### Crystals of space group Amm2 and their density and minimum optical phonon frequency

The table below gives the density and minimum optical phonon frequency of 12 crystals of space group Amm2. All values come from PET-OMat-S calculations carried out in UPET.

```
crystal        density (g/cm³)  min. optical phonon at Γ (cm⁻¹)
NiPd5Si2Ge                 9.3                               38
Zr3Ta3Sb4                 10.1                               64
LaScSb4                    6.8                              -28
La2NiPdSi4                 6.0                               48
PdRuSi                     9.2                               46
Ti2TaRu3Ge3                9.6                              -32
Mn5FeGe2                   8.1                               72
K2PtI3Br                   4.1                               26
Ni2CuSn                    9.3                               80
Ti3WSi8                    5.3                              110
Ag5RhMo2                  10.2                              -61
Ba3Mg2Hf3As10              6.4                              -95
```

The density does not follow the minimum optical phonon frequency in any evident way here. The minimum optical phonon frequency spans a range from -95 cm⁻¹ for Ba3Mg2Hf3As10 to 110 cm⁻¹ for Ti3WSi8.

In the table, a negative frequency denotes an imaginary one, and an imaginary frequency indicates that the structure is not stable in this form.